The table below lists the substitution energy, maximum gap near the Fermi level and distance to the site's neighbours of 12 tin-doped crystals. All values were calculated with r2SCAN in VASP.

```
crystal     crystal structure                      defect  substitution energy (eV)  max. gap near the Fermi level (eV)  mean distance to neighbours (Å)
NaLiGeTeO6                 R3  Sn-doped, cell of 40 atoms                      0.26                                 3.8                            2.063
InAlN2                    R3m  Sn-doped, cell of 28 atoms                      1.13                                 1.2                            2.073
AlGa2InO6                  R3  Sn-doped, cell of 40 atoms                      5.78                                 2.9                            2.133
Sc2AlGaO6                  R3  Sn-doped, cell of 40 atoms                      2.95                                 3.4                            2.195
SiGe                     R-3m  Sn-doped, cell of 32 atoms                      0.52                                 0.4                            2.549
Al2InP3                  P3m1  Sn-doped, cell of 24 atoms                      2.23                                 1.1                            2.570
SiGe3                    P3m1  Sn-doped, cell of 36 atoms                      0.35                                 0.3                            2.577
ZnSe                 wurtzite  Sn-doped, cell of 36 atoms                      4.08                                 0.3                            2.621
Ga3Sb2As                I-4m2  Sn-doped, cell of 30 atoms                      1.10                                 0.2                            2.637
Al3GaSb3As                R3m  Sn-doped, cell of 32 atoms                      1.18                                 0.4                            2.819
Al2GaInSb4               Amm2  Sn-doped, cell of 32 atoms                      0.97                                 0.3                            2.900
GaCd2AgTe4              I-42m  Sn-doped, cell of 32 atoms                      1.17                                 0.5                            2.910
```

The distance to the site's neighbours ranges from 2.063 Å for Sn-doped NaLiGeTeO6 to 2.910 Å for Sn-doped GaCd2AgTe4. As a general tendency, the distance to the site's neighbours and the maximum gap near the Fermi level move in opposite directions: crystals whose distance to the site's neighbours is larger usually have a smaller maximum gap near the Fermi level.

This does not hold for Sn-doped GaCd2AgTe4 and Sn-doped SiGe3. Although Sn-doped GaCd2AgTe4 has the larger distance to the site's neighbours of the two (2.910 Å against 2.577 Å), its maximum gap near the Fermi level is larger, at 0.5 eV against 0.3 eV. Sn-doped Sc2AlGaO6 and Sn-doped InAlN2 also depart from the tendency: the distance to the site's neighbours is larger for Sn-doped Sc2AlGaO6 (2.195 Å) than for Sn-doped InAlN2 (2.073 Å), whereas the maximum gap near the Fermi level is larger for Sn-doped Sc2AlGaO6 (3.4 eV) than for Sn-doped InAlN2 (1.2 eV). Taken together, the 3 crystals in the table that contain oxygen have a mean distance to the site's neighbours of 2.130 Å. For the other crystals, the mean is 2.628 Å. The defect energies are given for neutral defects, with atoms exchanged with the pure elements.